**Surface energy, minimum direct gap and electron affinity in a set of films with (001) faces**

The table below gives the surface energy, minimum direct gap and electron affinity of 13 films with (001) faces, calculated with PBEsol in VASP.

```
crystal         crystal structure    film  surface energy (J/m²)  minimum direct gap (eV)  electron affinity (eV)
ZrTiO4(001)                  C2/m  12.9 Å                    1.2                     3.03                     5.3
TaCuS3(001)                  Pnma  11.7 Å                    0.2                     0.35                     5.2
NaReO4(001)                I4_1/a  11.5 Å                    0.2                     3.44                     4.6
InSb(001)                    Pa-3   7.9 Å                    0.3                     0.70                     4.0
HfTiO4(001)               P-42_1m   6.2 Å                    1.0                     3.35                     4.0
AlGaCu2O4(001)               Pnnm   4.4 Å                    1.3                     0.94                     3.8
InI(001)                     Cmcm  11.7 Å                    0.2                     1.44                     3.7
NaTaO3(001)                  Pnma  10.9 Å                    1.1                     2.92                     3.4
MgZnO2(001)              I4_1/amd   4.3 Å                    0.9                     2.65                     3.4
CsReO4(001)              I4_1/amd  11.0 Å                    0.1                     4.09                     3.4
LuN(001)                rock salt   7.0 Å                    1.3                     0.24                     3.1
Ca2VN3(001)                  C2/c   5.7 Å                    1.2                     1.56                     2.8
Cs3HF2(001)                  Immm   6.4 Å                    0.3                     3.08                     0.8
```

In terms of electron affinity, ZrTiO4(001) (5.3 eV) and Cs3HF2(001) (0.8 eV) mark the two ends of the range. In this table the electron affinity and the surface energy vary without any obvious connection to one another. Although the electron affinity of ZrTiO4(001) (5.3 eV) is close to that of TaCuS3(001) (5.2 eV), their surface energies differ markedly: 1.2 J/m² against 0.2 J/m².